This table holds electron affinity and ionisation energy for 13 films that contain arsenic. The values come from LAK calculations in VASP. Structure relaxation was done separately, with PBEsol.

| crystal | crystal structure | film | electron affinity (eV) | ionisation energy (eV) |
|---|---|---|---|---|
| In2SbAs(110) | – | 9 Å, Sb at the surface | 3.62 | 4.6 |
| In3Sb2As(100) | I-4m2 | 6.8 Å | 4.36 | 4.8 |
| NaBeAs(11-20) | P6_3/mmc | 7.6 Å | 2.63 | 4.8 |
| TaNbAs2(010) | Imm2 | 3.4 Å | 4.86 | 4.9 |
| Ga3In2As3P2(010) | Imm2 | 6.1 Å | 4.80 | 5.0 |
| Ga3SbAs2(11-20) | P3m1 | 8.3 Å | 3.82 | 5.0 |
| Ga5Sb2As2P(11-20) | R3m | 8.2 Å | 3.86 | 5.0 |
| GaIn4SbAs4(11-20) | R3m | 6.5 Å | 4.41 | 5.0 |
| GaInAs2(100) | Pmn2_1 | 8.3 Å | 3.68 | 5.2 |
| BAs(110) | zinc blende | 13.5 Å | 4.60 | 5.4 |
| AlGaInAs3(11-20) | P3m1 | 8.2 Å | 3.83 | 5.4 |
| AlGaSbAs(11-20) | P3m1 | 4.2 Å | 3.61 | 5.5 |
| Si4AsN3O2(110) | – | 9 Å, As at the surface | 4.58 | 5.7 |

No clear trend links ionisation energy and electron affinity across these crystals. The electron affinity ranges from 2.63 eV for NaBeAs(11-20) to 4.86 eV for TaNbAs2(010).